We calculated the work function, surface energy and mean nearest-neighbour distance of 12 films with (10-10) faces with r2SCAN, using VASP, and list them in the table.

| crystal | crystal structure | film | work function (eV) | surface energy (J/m²) | mean nearest-neighbour distance (Å) |
|---|---|---|---|---|---|
| InAgO2(10-10) | R-3m | 5.7 Å | 5.599 | 1.35 | 2.04 |
| AlInAs2(10-10) | P-3m1 | 10.0 Å | 5.278 | 0.64 | 2.64 |
| Cu3AuSn4(10-10) | P-3m1 | 7.2 Å | 4.310 | 0.82 | 2.58 |
| RhB(10-10) | NiAs type | 8.7 Å | 4.290 | 2.56 | 2.09 |
| Al5Mo(10-10) | P6_322 | 8.5 Å | 4.129 | 2.09 | 2.66 |
| RhPb(10-10) | P6/mmm | 16.4 Å | 4.068 | 1.09 | 2.75 |
| ZrOs2(10-10) | P6_3/mmc | 9.0 Å | 3.984 | 2.89 | 2.63 |
| Mg2Cu3Si(10-10) | P6_3/mmc | 8.6 Å | 3.978 | 1.35 | 2.52 |
| SrAg4Sb2(10-10) | R-3m | 4.1 Å | 3.729 | 0.77 | 2.81 |
| Na3P(10-10) | P6_3/mmc | 17.1 Å | 3.015 | 0.93 | 2.78 |
| Sr(10-10) | hcp | 7.2 Å | 2.562 | 0.38 | 4.15 |
| BaMg2(10-10) | P6_3/mmc | 11.3 Å | 2.321 | 0.48 | 3.31 |

Crystals with a larger mean nearest-neighbour distance tend to have a smaller work function. AlInAs2(10-10) and Mg2Cu3Si(10-10) provide a counterexample. The mean nearest-neighbour distance of AlInAs2(10-10) is larger (2.64 Å against 2.52 Å), but the work function of AlInAs2(10-10) is larger (5.278 eV against 3.978 eV). At 4.15 Å, the mean nearest-neighbour distance of Sr(10-10) is the largest in the table. At the other end stands InAgO2(10-10), whose mean nearest-neighbour distance of 2.04 Å is the smallest.